Maximum gap near the Fermi level and maximum shift of a host atom of point defects in crystals that contain yttrium

The table lists the maximum gap near the Fermi level and maximum shift of a host atom of 11 point defects in crystals that contain yttrium, calculated with PBE in VASP 6.6.1.

```
crystal   crystal structure                                                                    defect  max. gap near the Fermi level (eV)  max. shift of a host atom (Å)
YSc4N5                 C2/m                        N vacancy (next to 4 Sc and 2 Y), cell of 29 atoms                                 0.4                          0.119
YSc2N3                 P2/m                                 N vacancy (site 3 of 4), cell of 23 atoms                                 0.4                          0.122
YSc2GaN4                R3m                                        Sc-on-Y antisite, cell of 32 atoms                                 0.6                          0.091
YAl2N3                P-3m1                                        Al-on-Y antisite, cell of 24 atoms                                 1.2                          0.136
YHSe                  P-6m2                                         Li interstitial, cell of 25 atoms                                 1.5                          0.118
YTaO4                  P2/c                                         Ta interstitial, cell of 25 atoms                                 2.6                          0.290
LiYNCl                  R3m                                          H interstitial, cell of 29 atoms                                 3.0                          0.378
LuYTa2O8                 C2                                          O interstitial, cell of 25 atoms                                 3.6                          0.556
YScTa2O8                 P2                                          O interstitial, cell of 25 atoms                                 3.7                          0.500
Y2O3                  P-3m1  H interstitial, +1% biaxial strain in the (0001) plane, cell of 31 atoms                                 3.9                          1.008
Cs2NaYF6              Fm-3m                                         Na interstitial, cell of 31 atoms                                 6.6                          0.714
```

Crystals with a larger maximum gap near the Fermi level mostly have a larger maximum shift of a host atom as well. The tendency does not hold for the Li interstitial in YHSe and the N vacancy in YSc2N3. Although the Li interstitial in YHSe has a larger maximum gap near the Fermi level (1.5 eV against 0.4 eV), its maximum shift of a host atom of 0.118 Å is smaller than the 0.122 Å of the N vacancy in YSc2N3. For the 5 entries that contain nitrogen, the mean maximum gap near the Fermi level comes to 1.1 eV. The other entries average 3.6 eV.